For 11 crystals that contain sulfur, the table lists density of states near the Fermi level, formation energy and volume per atom as calculated at the rVV10 level in the unnamed code. The mean atomic mass needs no calculation. I derived it from the formula of each crystal.

| crystal | DOS within 0.2 eV of the Fermi level (states/eV per atom) | formation energy (eV/atom) | mean atomic mass (u) | volume per atom (Å³) |
|---|---|---|---|---|
| Sb2As2S3 (R-3m) | 0.16 | −0.09 | 69.9 | 24.329 |
| In2GeTe2S2 (R3m) | 0.59 | −0.16 | 88.8 | 27.034 |
| Zr2TaS6 (C2/m) | 0.36 | −1.49 | 61.8 | 21.904 |
| NbPtSe2S2 (C2/m) | 0.60 | −0.54 | 85.0 | 22.069 |
| CrReS4 (P-6m2) | 0.64 | −0.55 | 61.1 | 17.242 |
| AgPbSBr (P4/nmm) | 0.18 | −0.26 | 106.8 | 34.840 |
| NbPt2S6 (C2/m) | 0.61 | −0.60 | 75.0 | 20.662 |
| Ga2Ge2S5 (P-3m1) | 0.08 | −0.51 | 49.4 | 20.142 |
| SiSBr2 (C2/m) | 0.31 | −0.29 | 55.0 | 26.552 |
| Ti2NbSe2S4 (P3m1) | 0.39 | −1.23 | 52.8 | 20.668 |
| ReSn2S6 (P-3m1) | 0.27 | −0.38 | 68.4 | 21.827 |

I find the largest value of formation energy for Sb2As2S3, −0.09 eV/atom, and the smallest for Zr2TaS6, −1.49 eV/atom. As a rule, a larger volume per atom goes with a higher formation energy in this table, with some exceptions. Zr2TaS6 and Ga2Ge2S5 go against this: Zr2TaS6 has the larger volume per atom of the two (21.904 Å³ against 20.142 Å³), yet its formation energy is lower (−1.49 eV/atom against −0.51 eV/atom). I see the same kind of exception when comparing NbPtSe2S2 with ReSn2S6. The volume per atom of NbPtSe2S2 is larger, 22.069 Å³ against 21.827 Å³, yet the formation energy of NbPtSe2S2 is lower, −0.54 eV/atom against −0.38 eV/atom for ReSn2S6. With volume per atom values of 21.904 Å³ and 21.827 Å³, Zr2TaS6 and ReSn2S6 are almost equal in this respect, yet their formation energy differs clearly: −1.49 eV/atom against −0.38 eV/atom.